The table that follows gives calculated values of Young's modulus and Debye temperature for 9 crystals that contain zirconium. All calculations were run in UPET with PET-OMat-S. Calculations of this kind do not show whether all of these crystals can be made. Some of them exist only on paper.

| crystal | structure | Young's modulus (GPa) | elastic Debye temperature (K) |
|---|---|---|---|
| Zr2HfCN2 | P-3m1 | 366 | 579.73 |
| Zr2VN3 | P-3m1 | 319 | 634.26 |
| ZrPdSi2 | Pmc2_1 | 125 | 355.05 |
| Zr3Nb3SnSb | R3 | 75 | 225.11 |
| ZrNiPt2Si4 | Pm | 90 | 260.05 |
| Zr4HfC2N3 | R-3m | 365 | 607.19 |
| ZrNbSi2 | Pmmm | 143 | 394.18 |
| ZrHf2TiN4 | I4/mmm | 347 | 541.83 |
| Zr6CN5 | P2/m | 346 | 632.35 |

- The table shows a general tendency for the Young's modulus to rise with the Debye temperature, even if individual crystals depart from it.
- Counter to this trend, the Debye temperature of Zr2VN3 (634.26 K) is higher than that of Zr2HfCN2 (579.73 K), and yet the Young's modulus of Zr2VN3 (319 GPa) is lower than that of Zr2HfCN2 (366 GPa).
- The highest Young's modulus in the table, 366 GPa, belongs to Zr2HfCN2, whereas Zr3Nb3SnSb has the lowest, 75 GPa.